## Defect formation energy, outward shift of the neighbours and density of states near the Fermi level of iridium vacancies

For 16 iridium vacancies, the defect formation energy, outward shift of the neighbours and density of states near the Fermi level given below were calculated with r2SCAN using VASP 6.6.1.

```
crystal    crystal structure                                                defect  defect formation energy (eV)  mean outward shift of neighbours (Å)  DOS within 0.4 eV of the Fermi level (states/eV per atom)
Ir2P            antifluorite                          Ir vacancy, cell of 23 atoms                         0.764                                  0.01                                                       0.39
Cu7Ir                 P4/mmm                          Ir vacancy, cell of 31 atoms                         1.182                                 −0.04                                                       0.47
Zr2Ir                 I4/mcm                          Ir vacancy, cell of 23 atoms                         1.458                                 −0.01                                                       1.09
PtIr7                   Cmmm            Ir vacancy (site 3 of 4), cell of 31 atoms                         1.550                                 −0.03                                                       1.00
TiIrSi2               Pmc2_1                          Ir vacancy, cell of 31 atoms                         1.785                                 −0.15                                                       0.51
HfIr3             Cu3Au type                          Ir vacancy, cell of 31 atoms                         1.894                                 −0.01                                                       0.74
Al3Cu3Ir2               P3m1  Ir vacancy (next to 6 Al and 5 Cu), cell of 31 atoms                         1.997                                  0.04                                                       0.35
ScIr2            cubic Laves                          Ir vacancy, cell of 23 atoms                         2.062                                 −0.03                                                       0.75
Ir                       fcc                          Ir vacancy, cell of 26 atoms                         2.185                                 −0.03                                                       0.98
YIr2             cubic Laves                          Ir vacancy, cell of 23 atoms                         2.419                                  0.01                                                       0.68
Ir3W                P6_3/mmc                          Ir vacancy, cell of 23 atoms                         2.453                                 −0.03                                                       0.54
VIr3                  I4/mmm            Ir vacancy (site 1 of 2), cell of 31 atoms                         3.035                                 −0.03                                                       0.81
IrRe3                 I4/mmm                          Ir vacancy, cell of 31 atoms                         3.210                                 −0.05                                                       0.73
TaIr3             Cu3Au type                          Ir vacancy, cell of 31 atoms                         3.448                                 −0.03                                                       0.44
Ta2NbIr              Heusler                          Ir vacancy, cell of 31 atoms                         5.161                                 −0.05                                                       0.52
Sc4Ir7Si6              Im-3m            Ir vacancy (6-fold site), cell of 33 atoms                         5.765                                  0.10                                                       0.44
```

Across the table, density of states near the Fermi level does not follow defect formation energy in any evident way. The highest defect formation energy, 5.765 eV, belongs to the Ir vacancy in Sc4Ir7Si6, the lowest, 0.764 eV, to the Ir vacancy in Ir2P.

The energies refer to neutral defects and to the exchange of atoms with the pure elements.